**A table of mean nearest-neighbour distance and surface energy for films with (100) faces**

Here we summarize PET-OMAD-S calculations in UPET of the mean nearest-neighbour distance and surface energy for 6 films with (100) faces.

```
crystal         crystal structure   film  mean nearest-neighbour distance (Å)  surface energy (J/m²)
LaSn2(100)                   Cmmm  9.1 Å                                 3.13                   0.65
BaPd2As2(100)              I4/mmm  9.0 Å                                 2.64                   0.69
HfPtGe2(100)               Pmn2_1  7.7 Å                                 2.57                   1.45
AlGa2As2P(100)              I-4m2  5.9 Å                                 2.40                   0.79
Ru2SiGe(100)               Pmn2_1  8.9 Å                                 2.39                   2.11
Hf3CN2(100)                  C2/m  9.7 Å                                 2.18                   3.56
```

Crystals with a larger mean nearest-neighbour distance mostly have a lower surface energy, though the trend is not strict. Compare HfPtGe2(100) and AlGa2As2P(100). The mean nearest-neighbour distance is larger for HfPtGe2(100) (2.57 Å against 2.40 Å), but the surface energy of HfPtGe2(100) is higher (1.45 J/m² against 0.79 J/m²), contrary to the trend. With almost equal mean nearest-neighbour distance (2.40 Å for AlGa2As2P(100), 2.39 Å for Ru2SiGe(100)), these two still differ clearly in surface energy: 0.79 J/m² against 2.11 J/m². In this table, LaSn2(100) has the largest mean nearest-neighbour distance, at 3.13 Å, and Hf3CN2(100) the smallest, at 2.18 Å.